Consider the 8 crystals that contain indium in the table below, whose band gaps have been obtained from WC calculations run in Quantum ESPRESSO. The crystal structures used here had been relaxed beforehand with another method, PBEsol. Only the mean atomic mass does not stem from the calculations, since the formula already determines it.

```
crystal       structure  band gap (eV)  mean atomic mass (u)
In5As4P             R3m           0.00                 90.48
GaIn3Sb3P            Pm           0.00                101.30
Y4AlGaIn4N10       P2/m           1.33                 52.58
InBi             P4/nmm           0.00                161.90
Sc3InN4            R-3m           0.63                 38.21
Al3Ga2InAs6          Cm           0.55                 65.40
ScInN2             P3m1           1.38                 46.95
In3As2P            Imm2           0.00                 87.55
```

Taking the 3 crystals that contain nitrogen as one group, we find a mean band gap of 1.11 eV, and for all other crystals 0.11 eV. As a rule, though not without exceptions, a higher mean atomic mass goes together with a smaller band gap in this table. A case that runs against it is Y4AlGaIn4N10, whose mean atomic mass of 52.58 u exceeds the 38.21 u of Sc3InN4, while its band gap of 1.33 eV is larger than the value for Sc3InN4, 0.63 eV.

Whether every crystal in the list can be made is not something these calculations reveal, and some of them exist only on paper.